Each of the 10 crystals of the Cu3Au type below was calculated with PBE in CP2K, and the table gives the resulting Fermi velocity, density of states near the Fermi level and lattice parameter a.

| crystal | mean Fermi velocity (×10⁵ m/s) | DOS within 0.2 eV of the Fermi level (states/eV per atom) | a (Å) |
|---|---|---|---|
| Mg3In | 11.383 | 0.37 | 4.5455 |
| Cu3Pd | 6.081 | 0.39 | 3.7326 |
| Mg3Sn | 11.052 | 0.39 | 4.5598 |
| LaTl3 | 6.483 | 0.53 | 4.9285 |
| TaRh3 | 5.092 | 0.56 | 3.8953 |
| AgMo3 | 6.200 | 0.63 | 4.0086 |
| GaPd3 | 3.130 | 0.91 | 3.9324 |
| RhRu3 | 6.014 | 1.01 | 3.8260 |
| MgZr3 | 2.530 | 1.10 | 4.5003 |
| Ta3Rh | 3.679 | 1.15 | 4.1019 |

In most cases a crystal whose Fermi velocity is higher than another's has a density of states near the Fermi level that is lower. LaTl3 and Cu3Pd go the other way. Although the Fermi velocity of LaTl3 is higher (6.483 ×10⁵ m/s versus 6.081 ×10⁵ m/s), its density of states near the Fermi level of 0.53 states/eV per atom is higher than the 0.39 states/eV per atom found for Cu3Pd.